### Lattice parameter a, formation energy and density of states near the Fermi level, calculated for crystals of space group Pm-3m that contain boron

Calculated values of lattice parameter a, formation energy and density of states near the Fermi level are given for 8 crystals of space group Pm-3m that contain boron. The calculations used PBE in VASP.

```
crystal  a (Å)  formation energy (eV/atom)  DOS within 0.2 eV of the Fermi level (states/eV per atom)
Gd3AlB    5.04                       -0.12                                                       1.11
AlFe3B    3.82                       -0.15                                                       0.71
La3AlB    5.29                       -0.03                                                       1.03
TiTa3B4   4.58                       -0.61                                                       0.23
MgNi3B    3.87                       -0.27                                                       0.76
Ti3AlB    4.27                       -0.40                                                       0.62
LaB6      4.15                       -0.56                                                       0.13
ScZn3B    4.22                        0.22                                                       0.65
```

The highest formation energy belongs to ScZn3B and the lowest formation energy to TiTa3B4. On the whole, the density of states near the Fermi level rises with the formation energy. For ScZn3B and Gd3AlB the order is different: ScZn3B has the higher formation energy (0.22 eV/atom versus -0.12 eV/atom), while its density of states near the Fermi level (0.65 states/eV per atom) is lower than that of Gd3AlB (1.11 states/eV per atom).